### Table: mean nearest-neighbour distance, lattice parameter c, density and degree of spin polarisation near the Fermi level of crystals of the WC type

Below are the mean nearest-neighbour distance, lattice parameter c, density and degree of spin polarisation near the Fermi level of 8 crystals of the WC type. None of these values is measured: each was calculated with PBE, using CP2K.

```
crystal  mean nearest-neighbour distance (Å)  c (Å)  density (g/cm³)  degree of spin polarisation (%)
AlCo                                   2.473  3.811            5.797                            29.51
FeCo                                   2.499  4.232            8.325                            75.69
CoRh                                   2.603  4.200           10.412                            29.94
CoMo                                   2.631  4.240            9.609                            17.15
CoPd                                   2.647  4.275           10.147                            73.33
TaCo                                   2.648  4.153           13.666                            25.80
CuRh                                   2.665  4.344           10.263                            21.02
AuIr                                   2.791  4.775           20.066                            11.64
```

The mean nearest-neighbour distance and the lattice parameter c broadly move together. A crystal with a larger mean nearest-neighbour distance will usually have a larger lattice parameter c, though not always. The trend does not hold everywhere. Compare TaCo and FeCo, with a mean nearest-neighbour distance of 2.648 Å and 2.499 Å respectively. Although TaCo has the larger mean nearest-neighbour distance, its lattice parameter c of 4.153 Å is smaller than the 4.232 Å found for FeCo.